The table below lists the maximum gap near the Fermi level, distance to the site's neighbours and change in volume per atom of 9 point defects in crystals that contain selenium, all calculated with r2SCAN+D3(BJ) in VASP 6.6.1.

| crystal | crystal structure | defect | max. gap near the Fermi level (eV) | mean distance to neighbours (Å) | change in volume (%) |
|---|---|---|---|---|---|
| BiSbTe2Se | R3m | I-doped, cell of 30 atoms | 0.28 | 3.238 | 3.0 |
| Bi5SbTe5Se4 | P3m1 | 25% I | 0.20 | 3.214 | 4.3 |
| W4Se5S3 | P3m1 | Bi-doped, cell of 36 atoms | 0.51 | 2.872 | 1.4 |
| Sb4Se3S3 | P2_1/m | 12.5% Cd | 0.93 | 2.786 | -2.1 |
| WTeSe | P-6m2 | Nb-doped, cell of 24 atoms | 0.34 | 2.760 | 1.1 |
| HfSe2 | CdI2 type | 25% In | 0.52 | 2.741 | 0.2 |
| SnSeS | P3m1 | 20% In | 0.62 | 2.724 | -0.5 |
| Mo2Se3S | P3m1 | Br-doped, cell of 24 atoms | 0.62 | 2.641 | 1.6 |
| Sn2SeS3 | P3m1 | 12.5% Al | 0.77 | 2.524 | -1.9 |

The distance to the site's neighbours tends to run against the maximum gap near the Fermi level, being smaller for most crystals whose maximum gap near the Fermi level is larger. A counterexample is Sb4Se3S3 with 12.5% Cd, whose maximum gap near the Fermi level (0.93 eV) is larger than that of SnSeS with 20% In (0.62 eV) but whose distance to the site's neighbours (2.786 Å) is larger than the value for SnSeS with 20% In (2.724 Å).